In a series of UPET calculations with PET-OMat-S, the Poisson's ratio and transverse speed of sound were determined for 9 crystals of space group Cm, and the table summarizes the outcome.

| crystal | Poisson's ratio | transverse speed of sound (km/s) |
|---|---|---|
| Ti3CrAlN5 | 0.25 | 5.288 |
| Al4InAs2P3 | 0.26 | 3.438 |
| NbVAs4 | 0.20 | 3.386 |
| Si6GeSn2C3 | 0.28 | 3.381 |
| CrRh10W | 0.30 | 3.003 |
| HfVO4 | 0.33 | 2.930 |
| Si4Ge4SnPbC2 | 0.28 | 2.724 |
| TiTaSiGe | 0.32 | 2.593 |
| In2B3Sb3As2 | 0.31 | 1.916 |

The calculated Poisson's ratio reaches its largest value for HfVO4, namely 0.33, and its smallest for NbVAs4, namely 0.20. A general tendency emerges from the data, in that a lower Poisson's ratio is usually found in crystals with a higher transverse speed of sound.

One pair that departs from this trend is HfVO4 and In2B3Sb3As2. Although the transverse speed of sound of HfVO4 is higher (2.930 km/s compared with 1.916 km/s), its Poisson's ratio of 0.33 is higher than the 0.31 found for In2B3Sb3As2. Splitting the table into the 3 crystals that contain arsenic and the rest, we obtain mean Poisson's ratio values of 0.26 and 0.29, respectively. Although the transverse speed of sound is almost identical for Al4InAs2P3 (3.438 km/s) and NbVAs4 (3.386 km/s), their Poisson's ratio differs markedly, at 0.26 against 0.20.